Crystals of space group I-4m2, with calculated mean nearest-neighbour distance and density

This table holds calculated mean nearest-neighbour distance and density for 10 crystals of space group I-4m2. The method was PET-OMAD-S, and the program UPET.

| crystal | mean nearest-neighbour distance (Å) | density (g/cm³) |
|---|---|---|
| Mg2CdS3 | 2.4587 | 3.06 |
| Si2C3 | 1.8119 | 3.26 |
| Sc2AlGa2N5 | 1.9754 | 4.42 |
| Zn5TeS4 | 2.3614 | 4.65 |
| Y2AlGa2N5 | 2.0229 | 5.08 |
| Mg2HgTe2Se | 2.6977 | 5.17 |
| BeCd2Se3 | 2.4522 | 5.44 |
| Zn8Te4Se3S | 2.4691 | 5.47 |
| ZrTa3Si4C8 | 1.9622 | 7.04 |
| HfGeO4 | 1.9277 | 7.13 |

A plot of the mean nearest-neighbour distance against the density for these crystals would show no clear trend.